## Values of volume per atom and net spin moment per atom in crystals that contain gallium

For 12 crystals that contain gallium, the volume per atom and net spin moment per atom were calculated with PBE in VASP and are given below.

\begin{tabular}{lrrr}
\hline
crystal & structure & volume per atom (Å³) & net moment per atom (μB) \\
\hline
GaFe5C2 & I4/mcm & 9.94 & 1.06 \\
GaFeO3 & R32 & 10.36 & 1.00 \\
NdGaO3 & cubic perovskite & 11.67 & 0.60 \\
GaFe6Pt & P4/mmm & 12.49 & 1.83 \\
YGa6Fe2Ni & Pmmn & 16.02 & 0.34 \\
Ta3V3Ga5 & P6\_3/mmc & 16.21 & 0.00 \\
HfVGa4 & Pmmm & 16.58 & 0.15 \\
LaGa2Co2 & P4/nmm & 17.39 & 0.00 \\
Ti6GaPb & Pm-3 & 17.51 & 0.07 \\
Lu4Ga12Co & Im-3m & 17.99 & 0.00 \\
La2Ga8Fe & P4/mmm & 20.39 & 0.00 \\
Lu8Ga3Co & P6\_3mc & 23.43 & 0.00 \\
\hline
\end{tabular}

The volume per atom ranges from 9.94 Å³ for GaFe5C2 to 23.43 Å³ for Lu8Ga3Co. Net spin moment per atom and volume per atom mostly move in opposite directions in this set.

Compare Ti6GaPb and Ta3V3Ga5: net spin moment per atom 0.07 μB and 0.00 μB, volume per atom 17.51 Å³ and 16.21 Å³. Despite the larger net spin moment per atom, Ti6GaPb has the larger volume per atom. Crystals that contain cobalt, 3 in total, average 19.60 Å³ in volume per atom. The remaining crystals average 14.57 Å³.